Films that contain palladium: density of states near the Fermi level and mean nearest-neighbour distance

The table lists the density of states near the Fermi level and mean nearest-neighbour distance of 10 films that contain palladium, calculated with LDA in SIESTA 5.4.2.

```
crystal        crystal structure                     film  DOS within 0.2 eV of the Fermi level (states/eV per atom)  mean nearest-neighbour distance (Å)
Ni3PdSi4(001)                  –  11 Å, Pd at the surface                                                       0.32                                 2.27
FeNiPd(010)                 Imm2                    3.5 Å                                                       1.39                                 2.38
NiPd(11-20)                 R-3m                    4.0 Å                                                       1.89                                 2.44
CuPd(10-10)                    –   9 Å, Cu at the surface                                                       0.74                                 2.48
CoNiPd2(110)                Pmmm                    6.4 Å                                                       1.42                                 2.51
ZnPd(101)                      –   9 Å, Zn at the surface                                                       0.32                                 2.53
ZnHgPd2(101)                   –   9 Å, Hg at the surface                                                       0.27                                 2.56
Pd3Ir(010)                P2_1/m                    7.7 Å                                                       1.59                                 2.60
Pd3Pt2(100)                    –   8 Å, Pd at the surface                                                       2.07                                 2.66
PdPb2(101)                I4/mcm                    8.9 Å                                                       0.55                                 2.81
```

The mean nearest-neighbour distance does not follow the density of states near the Fermi level in any clear way here. The density of states near the Fermi level ranges from 0.27 states/eV per atom for ZnHgPd2(101) to 2.07 states/eV per atom for Pd3Pt2(100).